The effective electron mass, effective hole mass and minimum direct gap of 6 crystals that contain gallium were obtained from LDA calculations run in SIESTA, and the results are tabulated here. Before these calculations, all structures had been relaxed with HSE06. Unlike the other columns, the mean atomic mass followed directly from the chemical formula.

```
crystal	structure	mean atomic mass (u)	electron mass (mₑ)	hole mass (mₑ)	minimum direct gap (eV)
RbGaSbH	P3m1	69	0.045	0.086	0.54
AlGaCu2Se4	I-4	67	0.084	0.240	0.60
AlGaAg2Se4	I-4	79	0.091	0.255	0.74
Li2AlGaSe4	I-4	53	0.240	0.487	2.49
GaCuS2	I-42d	49	0.147	0.389	1.03
ZnGa2CdCu2S6	P1	53	0.123	0.366	0.51
```

Crystals with a larger minimum direct gap mostly had a larger effective electron mass as well. The tendency did not hold for AlGaCu2Se4 and ZnGa2CdCu2S6. AlGaCu2Se4 had a minimum direct gap of 0.60 eV and an effective electron mass of 0.084 mₑ, while ZnGa2CdCu2S6 had 0.51 eV and 0.123 mₑ, so the larger minimum direct gap came with the smaller effective electron mass.